# Ionisation energy, electron affinity and minimum direct gap of films that contain silicon

9 films that contain silicon, ionisation energy, electron affinity and minimum direct gap. All values calculated with r2SCAN in GPAW 26.7.0. Structures: relaxed with PBEsol prior to these calculations.

| crystal | crystal structure | film | ionisation energy (eV) | electron affinity (eV) | minimum direct gap (eV) |
|---|---|---|---|---|---|
| TiSiO4(001) | P2/c | 8.9 Å | 6.2 | 4.1 | 2.28 |
| Si4Cl(111) | – | 13 Å, H-capped, Cl at the surface | 5.9 | 4.8 | 1.93 |
| Si4Br(111) | – | 13 Å, H-capped, Br at the surface | 5.5 | 4.5 | 1.90 |
| Si5Ge(100) | I-4m2 | 5.8 Å, H-capped | 5.0 | 3.2 | 1.70 |
| SiGe2Sn(11-20) | R3m | 6.2 Å, H-capped | 4.8 | 3.2 | 1.68 |
| HfSiC2(11-20) | P3m1 | 8.3 Å | 4.1 | 2.8 | 1.38 |
| Si5C(100) | I-4m2 | 3.6 Å, H-capped | 4.5 | 3.3 | 1.15 |
| Si2GeC(100) | Pmn2_1 | 10.1 Å | 5.1 | 4.7 | 0.83 |
| SiGe3Sn2(100) | Imm2 | 8.3 Å, H-capped | 4.5 | 3.8 | 0.70 |

- Of the crystals listed, TiSiO4(001) has the highest ionisation energy and HfSiC2(11-20) the lowest.
- The table shows a tendency toward a larger minimum direct gap in crystals with a higher ionisation energy.
- The tendency does not hold for Si2GeC(100) and SiGe2Sn(11-20). Although the ionisation energy of Si2GeC(100) (5.1 eV) is higher than that of SiGe2Sn(11-20) (4.8 eV), its minimum direct gap (0.83 eV) is smaller than that of SiGe2Sn(11-20) (1.68 eV).
- Mean ionisation energy: 4.6 eV for the 3 crystals that contain carbon, 5.3 eV for the rest.